The table lists shear modulus and c-axis lattice thermal conductivity at 300 K for 12 crystals of four elements. All values were calculated with PBEsol in Quantum ESPRESSO.

| crystal | structure | shear modulus (GPa) | c-axis lattice thermal conductivity at 300 K (W/(m K)) |
|---|---|---|---|
| AlBPN | P3m1 | 115.17 | 128.11 |
| GaBPN | P3m1 | 119.20 | 98.85 |
| AlBAsN | R3m | 104.08 | 86.71 |
| AlB2AsP2 | I-4m2 | 88.71 | 66.79 |
| Al2GaAsP2 | I-4m2 | 45.55 | 28.23 |
| AlGaBP3 | P3m1 | 60.21 | 21.50 |
| MgAlInO4 | R3m | 66.75 | 16.51 |
| GaInBP3 | P3m1 | 46.73 | 8.93 |
| YScInN3 | P3m1 | 103.55 | 6.89 |
| CaLi2SiO4 | I-42m | 55.93 | 5.24 |
| CaLi2GeO4 | I-42m | 47.30 | 4.78 |
| CaZnC2O6 | R-3 | 40.15 | 3.45 |

- There is a tendency here. Crystals with a higher c-axis lattice thermal conductivity at 300 K mostly show a higher shear modulus too.
- Al2GaAsP2 goes against this. Its c-axis lattice thermal conductivity at 300 K is higher than that of YScInN3, 28.23 W/(m K) against 6.89 W/(m K). Yet its shear modulus is lower: 45.55 GPa against 103.55 GPa.
- The 4 crystals that contain nitrogen have a mean c-axis lattice thermal conductivity at 300 K of 80.14 W/(m K). The others average 19.43 W/(m K).
- AlBPN has the highest c-axis lattice thermal conductivity at 300 K in the table, at 128.11 W/(m K). CaZnC2O6 has the lowest c-axis lattice thermal conductivity at 300 K, at 3.45 W/(m K).